### Selenium vacancies in crystals that contain sulfur, calculated density of states near the Fermi level and defect formation energy

All values in this table were calculated with PBE+D3(BJ), using GPAW. It covers the density of states near the Fermi level and defect formation energy of 8 selenium vacancies in crystals that contain sulfur.

| crystal | crystal structure | defect | DOS within 0.4 eV of the Fermi level (states/eV per atom) | defect formation energy (eV) |
|---|---|---|---|---|
| NbW3Se4S4 | P3m1 | Se vacancy (site 3 of 4), cell of 35 atoms | 0.22 | 3.20 |
| GeSeS | P2/m | Se vacancy, cell of 23 atoms | 0.24 | 0.80 |
| NbWSe2S2 | P3m1 | Se vacancy (next to 3 Nb), cell of 23 atoms | 0.26 | 2.35 |
| Pt3Se5S | P3m1 | Se vacancy (site 1 of 5), cell of 35 atoms | 0.28 | 2.02 |
| Pt2Se3S | P3m1 | Se vacancy (site 1 of 3), cell of 23 atoms | 0.31 | 2.06 |
| Pt4Te2Se3S3 | Pm | Se vacancy (site 2 of 3), cell of 23 atoms | 0.32 | 1.89 |
| TiSeS | P3m1 | Se vacancy, cell of 26 atoms | 0.39 | 2.14 |
| TaSeS | P3m1 | Se vacancy (site 4 of 4), cell of 35 atoms | 0.58 | 2.51 |

The upper end of the defect formation energy range was 3.20 eV, for the Se vacancy in NbW3Se4S4. The lower end was 0.80 eV, for the Se vacancy in GeSeS. The density of states near the Fermi level did not follow the defect formation energy in any evident way.